This table holds calculated densities of states near the Fermi level for 7 crystals that contain germanium. The calculations were done in Elk 10.4.9 at the LDA level. Structural relaxation was done beforehand, with PBEsol. The mean atomic mass is given by the formula of each crystal and was not computed.

| crystal | DOS within 0.2 eV of the Fermi level (states/eV per atom) | mean atomic mass (u) |
|---|---|---|
| Ge3Pb (P-4m2) | 0.13 | 106 |
| GeSn (zinc blende) | 0.05 | 96 |
| Ge3Sn (P-4m2) | 0.06 | 84 |
| MoGe2 (I4/mmm) | 0.25 | 80 |
| Ga2Ge (I4/mcm) | 0.39 | 71 |
| NiGe (Pnma) | 0.28 | 66 |
| Li2CdGe (Heusler) | 0.33 | 50 |

If one sorts the crystals by mean atomic mass, the density of states near the Fermi level mostly moves the other way: a higher mean atomic mass tends to come with a lower density of states near the Fermi level. One exception is Ge3Pb. Its mean atomic mass is higher than that of GeSn (106 u against 96 u), and still its density of states near the Fermi level, at 0.13 states/eV per atom, is higher than that of GeSn, at 0.05 states/eV per atom. The density of states near the Fermi level ranges from 0.05 states/eV per atom for GeSn to 0.39 states/eV per atom for Ga2Ge.